Below you will find 16 crystals of space group R3m that contain arsenic, together with their formation energy, mean nearest-neighbour distance and density. These numbers were calculated using UPET and PET-OMat-S.

| crystal | formation energy (eV/atom) | mean nearest-neighbour distance (Å) | density (g/cm³) |
|---|---|---|---|
| AlBAsN | -0.5756 | 1.80 | 4.149 |
| Al4Ga3As2P5 | -0.5059 | 2.40 | 3.408 |
| Al5Ga3B2As10 | -0.2124 | 2.36 | 4.261 |
| Ga5Sb3As2 | -0.1902 | 2.58 | 5.211 |
| In5Sb3As2 | -0.1422 | 2.77 | 5.362 |
| Ga2In3As4P | -0.2505 | 2.54 | 5.064 |
| Ga2In5As3P4 | -0.2307 | 2.55 | 4.808 |
| Hg2AsCl | -0.2266 | 2.67 | 6.592 |
| Ga4InAs2P3 | -0.3332 | 2.42 | 4.571 |
| ZnSnAs2 | -0.1527 | 2.55 | 5.258 |
| Al2Ga3As5 | -0.3905 | 2.49 | 4.467 |
| Al4CdAs4S | -0.5253 | 2.46 | 3.826 |
| Al5Sb3As2 | -0.2455 | 2.58 | 3.928 |
| Ga2AsP | -0.3660 | 2.41 | 4.567 |
| In5As2P2N | -0.0583 | 2.49 | 5.208 |
| Ga2In3As5 | -0.2481 | 2.57 | 5.210 |

There is a tendency here: the higher the density, the larger the mean nearest-neighbour distance. It does not hold for every pair. Not every pair follows this. The mean nearest-neighbour distance of In5As2P2N (2.49 Å) is smaller than that of Al5Sb3As2 (2.58 Å), even though In5As2P2N has a higher density, 5.208 g/cm³ against 3.928 g/cm³. We see this again for Al5Ga3B2As10 and Al4CdAs4S. Here Al5Ga3B2As10 has the higher density, 4.261 g/cm³ compared with 3.826 g/cm³ for Al4CdAs4S. Even so, its mean nearest-neighbour distance is smaller, at 2.36 Å as opposed to 2.46 Å. The largest mean nearest-neighbour distance in this table is that of In5Sb3As2, 2.77 Å, while the smallest is that of AlBAsN, 1.80 Å.